## Results for crystals that contain gallium: elastic constant C11 and mean nearest-neighbour distance

The table below lists the elastic constant C11 and mean nearest-neighbour distance of 15 crystals that contain gallium. All values were calculated with PBE in the unnamed plane-wave code.

```
crystal           structure  C11 (GPa)  mean nearest-neighbour distance (Å)
GaInHgTe4               I-4      33.01                                 2.73
GaInSe3            P6_3/mmc      73.97                                 2.63
Ga6BiSb5              P-4m2      83.05                                 2.70
GaAlSb2               P-4m2      91.06                                 2.69
GaInS2               P4/mmm      94.07                                 2.73
GaAs            zinc blende      98.94                                 2.49
GaIn4P5                 R3m     111.06                                 2.52
AlGa2In2P5            I-4m2     131.48                                 2.45
YTaGa6                 I4mm     150.82                                 2.83
Ga2PN                  P3m1     165.08                                 2.09
Ba2GaSbO6            P4/mmm     248.80                                 2.17
Ti2GaNi2P               R3m     256.06                                 2.39
ScGa5N6                P3m1     293.80                                 1.98
Lu3ScAl2Ga2O12           R3     314.96                                 1.98
ScGaN2                 R-3m     398.19                                 2.19
```

In general, the elastic constant C11 tends to be lower where the mean nearest-neighbour distance is larger. YTaGa6 and GaInSe3 do not follow the tendency. The mean nearest-neighbour distance is 2.83 Å for YTaGa6 and 2.63 Å for GaInSe3, so larger for YTaGa6, while the elastic constant C11 of YTaGa6 (150.82 GPa) is higher than that of GaInSe3 (73.97 GPa). The crystals Ba2GaSbO6 and ScGaN2 are almost equal in mean nearest-neighbour distance (2.17 Å and 2.19 Å) but distinctly different in elastic constant C11 (248.80 GPa and 398.19 GPa).